Calculations with PBEsol in the unnamed code provided the density of states near the Fermi level and mean nearest-neighbour distance of 11 films that contain tantalum, which are listed in the table below.

| crystal | crystal structure | film | DOS within 0.2 eV of the Fermi level (states/eV per atom) | mean nearest-neighbour distance (Å) |
|---|---|---|---|---|
| TaMoCN(11-20) | P-6m2 | 5.4 Å | 0.3 | 2.09 |
| Ta2VC3(001) | Immm | 9.2 Å | 0.6 | 2.11 |
| TiTaAl2Ru4(11-20) | R-3m | 8.6 Å | 0.5 | 2.55 |
| Ta6V7(10-11) | R-3m | 8.5 Å | 1.3 | 2.56 |
| TaWMo(100) | Fmm2 | 6.4 Å | 1.3 | 2.59 |
| Ta5Nb2W5Mo3(100) | – | 8 Å, Nb at the surface | 1.1 | 2.60 |
| Ta5CoMo4(110) | P4/mmm | 9.0 Å | 0.8 | 2.64 |
| Ta10CoNiMo8(110) | – | 9 Å, Ni at the surface | 0.8 | 2.65 |
| Ta2Ga3(100) | P4/m | 15.8 Å | 0.5 | 2.66 |
| Ta5RuW4(110) | – | 9 Å, Ru at the surface | 0.8 | 2.69 |
| TaAl3(100) | I4/mmm | 7.7 Å | 0.5 | 2.69 |

The density of states near the Fermi level of TiTaAl2Ru4(11-20) is 0.5 states/eV per atom and that of Ta6V7(10-11) is 1.3 states/eV per atom, a clear difference, even though their mean nearest-neighbour distance is nearly equal at 2.55 Å and 2.56 Å. The mean nearest-neighbour distance and the density of states near the Fermi level show no clear relation in this table.